These 9 crystals that contain oxygen are listed with their densities, which we calculated with r2SCAN in GPAW. Unlike the other columns, the mean atomic mass is fixed by the formula rather than calculated. Calculations like these do not tell us whether all of these crystals can actually be made. Some of them exist only on paper.

```
crystal	density (g/cm³)	mean atomic mass (u)
Na2O (antifluorite)	2.45	20.7
SnO2 (I-42d)	3.74	50.2
Ca2SnPbO6 (P4/mmm)	6.06	50.2
SrZrTiPbO6 (Pmm2)	6.53	53.0
NiO (rock salt)	6.72	37.3
TlSbO3 (R-3)	6.82	74.8
Ba2LuCu3O6 (P4/mmm)	6.94	61.4
ScNbPb2O6 (Pmm2)	7.74	64.8
TiSnPb2O6 (P4/mmm)	8.74	67.7
```

Sort by density and the mean atomic mass mostly climbs along, though a few crystals step out of line. Compare ScNbPb2O6 and TlSbO3. The density of ScNbPb2O6 is higher (7.74 g/cm³ against 6.82 g/cm³), but its mean atomic mass is lower (64.8 u against 74.8 u). Why is TlSbO3 less dense than ScNbPb2O6 when its atoms are heavier? Density is mean atomic mass over volume per atom. The volume per atom of TlSbO3 is 18.22 Å³, against 13.91 Å³ for ScNbPb2O6, and that more than cancels the extra mass. With density values of 6.72 g/cm³ and 6.82 g/cm³, NiO and TlSbO3 are close. Their mean atomic masses, 37.3 u and 74.8 u, are far apart. The highest density belongs to TiSnPb2O6, at 8.74 g/cm³, and the lowest density to Na2O, at 2.45 g/cm³. For the 4 crystals that contain lead, the mean density comes to 7.27 g/cm³. The others average 5.33 g/cm³.